## Calculated lattice parameter a, elastic constant C12 and Young's modulus for crystals of the Cu3Au type

Calculations with LDA in GPAW gave the lattice parameter a, elastic constant C12 and Young's modulus of the 11 crystals of the Cu3Au type listed here.

| crystal | a (Å) | C12 (GPa) | Young's modulus (GPa) |
|---|---|---|---|
| TaRh3 | 3.825 | 220.4 | 447.3 |
| BaIn3 | 4.841 | 27.8 | 62.0 |
| ScPd3 | 3.902 | 154.0 | 203.1 |
| YPd3 | 4.015 | 132.4 | 174.4 |
| TiRh3 | 3.776 | 209.0 | 382.6 |
| InAg3 | 4.085 | 113.2 | 82.1 |
| Pd3Pb | 3.999 | 148.8 | 158.3 |
| Ag3Sn | 4.122 | 102.5 | 78.2 |
| InPt3 | 3.960 | 208.7 | 209.3 |
| CdAu3 | 4.094 | 155.6 | 71.2 |
| LaPd3 | 4.118 | 113.0 | 146.9 |

No crystal in the table exceeded TaRh3 in Young's modulus, which came to 447.3 GPa, and none fell below BaIn3, at 62.0 GPa. The crystals with the larger lattice parameter a generally had the lower Young's modulus. An exception was TaRh3: its lattice parameter a of 3.825 Å was larger than the 3.776 Å of TiRh3, yet its Young's modulus, 447.3 GPa, was higher than that of TiRh3, 382.6 GPa. In the series ScPd3 203.1 GPa, YPd3 174.4 GPa, LaPd3 146.9 GPa, each replacement by the next element down the same group lowered the Young's modulus.